**Computed longitudinal speed of sound and elastic constant C44 of selected crystals that contain fluorine**

The table below gives the longitudinal speed of sound and elastic constant C44 of 18 crystals that contain fluorine, all calculated with r2SCAN in the unnamed code.

```
crystal                   longitudinal speed of sound (km/s)  C44 (GPa)
CoPtF6 (R-3)                                            3.59         49
Ba2Fe2Se2OF2 (I4/mmm)                                   4.54         41
KNiF3 (cubic perovskite)                                6.14         38
TiSF2 (P4/mmm)                                          8.00         38
TiMnF6 (R-3)                                            3.67         36
CaClF (P4/nmm)                                          5.56         33
SrNiF6 (R-3m)                                           4.87         30
ThNa2F6 (P-62m)                                         4.10         28
SnSF2 (P4/mmm)                                          5.62         25
PbF2 (fluorite)                                         3.74         23
Cs2NaMoF6 (Fm-3m)                                       3.84         23
ZrSF2 (P4/mmm)                                          7.00         23
CuSnPF (P4/mmm)                                         4.81         23
MnZnF6 (Fm-3m)                                          6.52         22
BaClF (P4/nmm)                                          4.05         21
KCdF3 (cubic perovskite)                                4.88         15
CaMnF6 (Fm-3m)                                          6.14         10
RbF (rock salt)                                         3.56          9
```

Sorting the crystals by elastic constant C44 leaves the longitudinal speed of sound without any clear pattern. At one end of the range stands TiSF2, with a longitudinal speed of sound of 8.00 km/s. At the other stands RbF, with 3.56 km/s. A mean longitudinal speed of sound of 6.87 km/s is found for the 3 crystals that contain sulfur, and one of 4.67 km/s for the remainder. These calculations say nothing about whether each crystal can be prepared, and some of them exist only on paper.